## Crystals of space group P-6m2 that contain iridium: lattice parameter a and density

Here we look at 11 crystals of space group P-6m2 that contain iridium. Their lattice parameter a and density were calculated in CP2K 2026.2 with PBE, and the table below shows the results. The mean atomic mass in the table is not a result of the calculations, since it follows directly from the chemical formula.

| crystal | mean atomic mass (u) | a (Å) | density (g/cm³) |
|---|---|---|---|
| Ir4SiGe | 144.9 | 4.2334 | 16.78 |
| Al3Cu3Ir2 | 82.0 | 4.2247 | 9.15 |
| GaIr2Bi | 165.8 | 4.0254 | 13.96 |
| GaIr2Pb | 165.3 | 3.9834 | 13.94 |
| GaIr2Sb | 144.0 | 3.9342 | 12.84 |
| GaIr2Sn | 143.2 | 3.8994 | 12.77 |
| GaIr2As | 132.3 | 3.7426 | 13.11 |
| Al3Ir | 68.3 | 2.9043 | 7.33 |
| Au2PtIr | 195.3 | 2.8012 | 19.71 |
| PtIr | 193.7 | 2.7611 | 21.26 |
| IrRu5 | 116.3 | 2.7276 | 13.89 |

Knowing the density of a crystal here tells you little about its lattice parameter a, since the two show no clear connection. Compare GaIr2Bi and IrRu5: their density is almost the same (13.96 g/cm³ and 13.89 g/cm³), but their lattice parameter a clearly differs, 4.0254 Å against 2.7276 Å.

Keep in mind that PBE usually gives slightly larger volumes than measured, and therefore slightly too low densities.